The band gap, ionisation energy and mean nearest-neighbour distance listed here for 11 films with (10-10) faces that contain nitrogen are calculated values. We obtained them with PBEsol in VASP.

| crystal | crystal structure | film | band gap (eV) | ionisation energy (eV) | mean nearest-neighbour distance (Å) |
|---|---|---|---|---|---|
| Al2BN3(10-10) | – | 8 Å, B at the surface | 3.30 | 6.51 | 1.69 |
| Ga2BN3(10-10) | – | 8 Å, B at the surface | 2.07 | 6.01 | 1.72 |
| AlN(10-10) | wurtzite | 13.5 Å | 2.70 | 5.72 | 1.85 |
| GaIn3N4(10-10) | – | 12 Å, Ga at the surface | 0.35 | 5.48 | 2.04 |
| AlGa2N3(10-10) | – | 8 Å, Al at the surface | 1.80 | 5.48 | 1.85 |
| ScAl3In2N6(10-10) | P31m | 14.8 Å | 1.66 | 5.42 | 1.93 |
| InN(10-10) | – | 12 Å, In at the surface | 0.22 | 5.20 | 2.11 |
| Y2Sc4Ga3N9(10-10) | – | 8 Å, Y at the surface | 0.94 | 4.29 | 2.02 |
| Sc2InN3(10-10) | P-3m1 | 11.2 Å | 0.32 | 3.74 | 2.12 |
| ScGa2N3(10-10) | – | 8 Å, Sc at the surface | 1.47 | 3.67 | 1.95 |
| Li3N(10-10) | P6/mmm | 9.4 Å | 0.92 | 2.86 | 2.01 |

As a rule, the band gap is larger where the ionisation energy is higher. This is a tendency, not a strict law. GaIn3N4(10-10) and ScGa2N3(10-10) are an example where the tendency fails: the ionisation energy of GaIn3N4(10-10) is higher (5.48 eV against 3.67 eV), and still its band gap, 0.35 eV, is smaller than the 1.47 eV found for ScGa2N3(10-10).

Compare InN(10-10) with Li3N(10-10) as well: InN(10-10) has the higher ionisation energy of the two, 5.20 eV against 2.86 eV, and still its band gap, 0.22 eV, is smaller than the 0.92 eV found for Li3N(10-10). The ionisation energy ranges from 2.86 eV for Li3N(10-10) to 6.51 eV for Al2BN3(10-10). With ionisation energies of 5.48 eV and 5.42 eV, GaIn3N4(10-10) and ScAl3In2N6(10-10) are nearly alike in this respect. Their band gaps, however, are 0.35 eV and 1.66 eV.